Table of density of states near the Fermi level and maximum shift of a host atom for carbon interstitials

In the table, 9 carbon interstitials are given with their density of states near the Fermi level and maximum shift of a host atom, which were obtained from PBEsol calculations in VASP.

```
crystal	crystal structure	defect	DOS within 0.4 eV of the Fermi level (states/eV per atom)	max. shift of a host atom (Å)
ZrHfAl4C5	R3m	C interstitial, cell of 34 atoms	0.13	0.6
Si2GeC	P3m1	C interstitial, cell of 33 atoms	0.21	1.8
Zr2Hf2C3N	R-3m	C interstitial, cell of 33 atoms	0.21	0.6
ZrHf4N5	R-3m	C interstitial, cell of 31 atoms	0.28	1.3
TaC	P6_3mc	C interstitial, cell of 33 atoms	0.34	1.7
Al4CuRu	I422	C interstitial, cell of 25 atoms	0.41	0.3
Ti2InC	P6_3/mmc	C interstitial, cell of 33 atoms	0.44	0.2
TiAl2	Cmmm	C interstitial, cell of 37 atoms	0.47	0.1
Fe3N	P6_322	C interstitial, cell of 25 atoms	0.95	0.1
```

A tendency can be seen for the maximum shift of a host atom to be smaller in crystals whose density of states near the Fermi level is higher. The C interstitial in TaC and the C interstitial in ZrHfAl4C5 go against this. Although the density of states near the Fermi level of the C interstitial in TaC (0.34 states/eV per atom) is higher than that of the C interstitial in ZrHfAl4C5 (0.13 states/eV per atom), a larger maximum shift of a host atom is obtained for the C interstitial in TaC: 1.7 Å against 0.6 Å. The density of states near the Fermi level of the C interstitial in Fe3N, 0.95 states/eV per atom, is the highest value in the table. At the other end, 0.13 states/eV per atom is obtained for the C interstitial in ZrHfAl4C5.